I computed the lattice parameter a and density of 8 crystals with the zinc-blende structure at the PBEsol+D4 level with VASP, and the table below summarizes the values. The column with the mean atomic mass is determined by the formula of each crystal rather than by the calculations.

| crystal | a (Å) | mean atomic mass (u) | density (g/cm³) |
|---|---|---|---|
| GaF | 5.55 | 44.4 | 3.45 |
| GaP | 5.40 | 50.3 | 4.25 |
| GaGe | 5.66 | 71.2 | 5.20 |
| ZnSe | 5.61 | 72.2 | 5.44 |
| GaSb | 6.06 | 95.7 | 5.70 |
| CuI | 5.89 | 95.2 | 6.17 |
| GaN | 4.47 | 41.9 | 6.24 |
| AuW | 5.72 | 190.4 | 13.51 |

In this set, the lattice parameter a is largest for GaSb and smallest for GaN. The lattice parameter a and the mean atomic mass mostly rise together in this table: a larger lattice parameter a usually goes with a higher mean atomic mass. This does not hold for GaF and GaP. Although the lattice parameter a of GaF is larger (5.55 Å compared with 5.40 Å), its mean atomic mass of 44.4 u is lower than the 50.3 u of GaP. A similar lattice parameter a does not imply a similar mean atomic mass, as GaGe and AuW show: their lattice parameters a are 5.66 Å and 5.72 Å, their mean atomic masses 71.2 u and 190.4 u.